### Calculated net spin moment per atom and density of states near the Fermi level of crystals of four elements

The table that follows reports the net spin moment per atom and density of states near the Fermi level of 16 crystals of four elements, each calculated with vdW-DF-C09 in SIESTA 5.4.2.

| crystal | structure | net moment per atom (μB) | DOS within 0.2 eV of the Fermi level (states/eV per atom) |
|---|---|---|---|
| TiFeBi2O6 | R-3 | 0.403 | 0.39 |
| FePbCO2 | P4/mmm | 0.316 | 0.41 |
| Mn3CuAu2Sn2 | Amm2 | 1.184 | 0.68 |
| Sr2IrS2O2 | Imm2 | 0.000 | 0.44 |
| Ba2TaRuO6 | Fm-3m | 0.086 | 0.39 |
| VWTe2Se2 | P-6m2 | 0.148 | 0.31 |
| Ba2RuPbO6 | P4/mmm | 0.263 | 0.22 |
| SrFeCO2 | P4/mmm | 0.337 | 0.37 |
| VMnB2O6 | R-3 | 0.600 | 0.43 |
| Cs2MnTlH6 | Fm-3m | 0.353 | 0.43 |
| MnFeBi2O6 | R-3 | 0.702 | 0.36 |
| Cs2MnTlCl6 | Fm-3m | 0.400 | 0.21 |
| TiNbPb2O6 | P4/mmm | 0.000 | 0.24 |
| Cs2MnTlF6 | Fm-3m | 0.400 | 0.33 |
| FeMoSbP | Pm | 0.175 | 0.82 |
| Co2NiPd3Si3 | Pm | 0.073 | 0.70 |

The values of the density of states near the Fermi level span from 0.21 states/eV per atom, found for Cs2MnTlCl6, to 0.82 states/eV per atom, found for FeMoSbP. No clear connection between the density of states near the Fermi level and the net spin moment per atom emerges from these values.

Some of these crystals exist only on paper, and calculations of this kind cannot show whether all of them can be made.